The table below lists the mean nearest-neighbour distance and energy above the bulk of 16 sheets that contain tellurium, as calculated with rev-vdW-DF2 in VASP 6.6.1.

```
crystal,form,mean nearest-neighbour distance (Å),energy above the bulk (J/m²)
FeTe,single layer,2.5504,0.4
WTeS,4 layers,2.5337,0.6
Ni2P2Te3S3,single layer,2.2418,0.3
Ge2Sb4Te5Se3,2 layers,2.9111,0.5
Ge4TeSe3,2 layers,2.6083,0.5
MoTeS,2 layers,2.5283,0.5
Sb2TeSe2,2 layers,2.9280,0.4
TiPbTe3,single layer,2.8768,0.4
Hf3Te2Se3S,single layer,2.6694,0.3
FeCoTeSe,single layer,2.3326,0.4
VTe2,2 layers,2.7041,0.4
Ti2Te2C,single layer,2.3777,0.4
ZrSiTe,single layer,2.7826,0.5
CoTe2,4 layers,2.5391,0.7
GeSnTeS,2 layers,2.6577,0.5
InSbTe2Se,3 layers,2.9494,0.4
```

Of the crystals in the table, InSbTe2Se had the largest mean nearest-neighbour distance, at 2.9494 Å, and Ni2P2Te3S3 the smallest, at 2.2418 Å. No clear relation between the energy above the bulk and the mean nearest-neighbour distance was apparent in this table.